### Calculated band gap and effective electron mass for crystals that contain antimony

This table holds calculated band gap and effective electron mass for 9 crystals that contain antimony. The method was r2SCAN+D4, and the program was VASP 6.6.1. Before these calculations, all structures had been relaxed with PBE+D3(BJ). Mean atomic mass needs no calculation and is derived from the formula.

```
crystal        structure  band gap (eV)  mean atomic mass (u)  electron mass (mₑ)
Sb4TeSe3S2            Cm            0.4                    92               0.568
Bi2Sb6Te6SeS5         Pm            0.7                   108               0.184
Bi2Sb2Te3Se3          Cm            0.4                   128               0.152
BSbN2                 R3            2.7                    40               1.749
Bi3SbTe6              Cm            0.3                   151               0.104
Bi2Sb2Te2Se3S         Pm            0.4                   119               0.162
InSbSe3              R3m            0.5                    95               0.184
Bi2Sb6Te6Se5S         Pm            0.5                   117               0.146
Bi2Sb2Se5S            Pm            0.3                   109               0.187
```

As a rule, though not in every case, the crystals with a larger effective electron mass have a lower mean atomic mass. Bi2Sb2Se5S and InSbSe3 go against this tendency. The effective electron mass of Bi2Sb2Se5S is 0.187 mₑ and that of InSbSe3 is 0.184 mₑ, but the mean atomic mass of Bi2Sb2Se5S, 109 u, is higher than that of InSbSe3, 95 u. Split by whether they contain bismuth, the crystals give mean effective electron masses of 0.156 mₑ for the 6 that do and 0.834 mₑ for the others. Effective electron mass ranges from 0.104 mₑ for Bi3SbTe6 to 1.749 mₑ for BSbN2.